r2SCAN+rVV10 calculations in the unnamed plane-wave code give the outward shift of the neighbours, maximum shift of a host atom, defect formation energy and density of states near the Fermi level of the 6 point defects in crystals that contain gallium listed here.

```
crystal      crystal structure                                      defect  mean outward shift of neighbours (Å)  max. shift of a host atom (Å)  defect formation energy (eV)  DOS within 0.4 eV of the Fermi level (states/eV per atom)
ThGa                      Pnma  Th vacancy (site 2 of 2), cell of 31 atoms                                   0.0                          0.063                           2.4                                                       0.82
GaFe3Co4                P4/mmm  Fe vacancy (site 3 of 3), cell of 31 atoms                                   0.0                          0.031                           3.6                                                       0.51
SrGa2NiPt               P4/nmm                Ni vacancy, cell of 29 atoms                                  -0.1                          0.121                           0.5                                                       0.47
Li2Ga4PtRh                R-3m                Li vacancy, cell of 31 atoms                                  -0.1                          0.159                           0.6                                                       0.33
GaGe3BiTe6                 R3m  Ge vacancy (site 2 of 3), cell of 32 atoms                                   0.0                          0.238                           0.8                                                       0.32
Al3GaIn2As6               C2/m  Al vacancy (site 2 of 2), cell of 35 atoms                                  -0.1                          0.741                           1.2                                                       0.22
```

The density of states near the Fermi level is highest for the Th vacancy in ThGa and lowest for the Al vacancy in Al3GaIn2As6, at 0.82 states/eV per atom and 0.22 states/eV per atom. Maximum shift of a host atom and density of states near the Fermi level tend to move in opposite directions, a larger maximum shift of a host atom mostly paired with a lower density of states near the Fermi level. Exceptions exist. For the Th vacancy in ThGa, the maximum shift of a host atom is 0.063 Å and the density of states near the Fermi level 0.82 states/eV per atom, for the Fe vacancy in GaFe3Co4 they are 0.031 Å and 0.51 states/eV per atom, so the maximum shift of a host atom of the Th vacancy in ThGa is larger while its density of states near the Fermi level is higher.